**Computed mean nearest-neighbour distance, lattice parameter c and density for crystals of space group P6_222**

Listed below are 10 crystals of space group P6_222 together with their mean nearest-neighbour distance, lattice parameter c and density. These values were obtained from calculations with CHGNet 0.3.0 performed in the chgnet package.

\begin{tabular}{lrrr}
\hline
crystal & mean nearest-neighbour distance (Å) & c (Å) & density (g/cm³) \\
\hline
NbPb2 & 3.08 & 7.94 & 11.712 \\
WSn2 & 2.90 & 7.46 & 11.451 \\
NbGa2 & 2.77 & 7.14 & 7.771 \\
NbGe2 & 2.70 & 6.87 & 7.972 \\
TaGe2 & 2.68 & 6.79 & 11.007 \\
NbSi2 & 2.59 & 6.58 & 5.591 \\
MoSi2 & 2.57 & 6.65 & 6.195 \\
WSi2 & 2.56 & 6.57 & 9.762 \\
SnO2 & 1.96 & 6.97 & 3.627 \\
TiO2 & 1.82 & 6.34 & 2.184 \\
\hline
\end{tabular}

The largest lattice parameter c in the table was found for NbPb2 (7.94 Å), the smallest for TiO2 (6.34 Å). In most cases, a larger lattice parameter c was accompanied by a larger mean nearest-neighbour distance. This did not hold for SnO2 and NbSi2. The lattice parameter c of SnO2, 6.97 Å, exceeded that of NbSi2, 6.58 Å, but the mean nearest-neighbour distance of SnO2 was smaller, at 1.96 Å against 2.59 Å.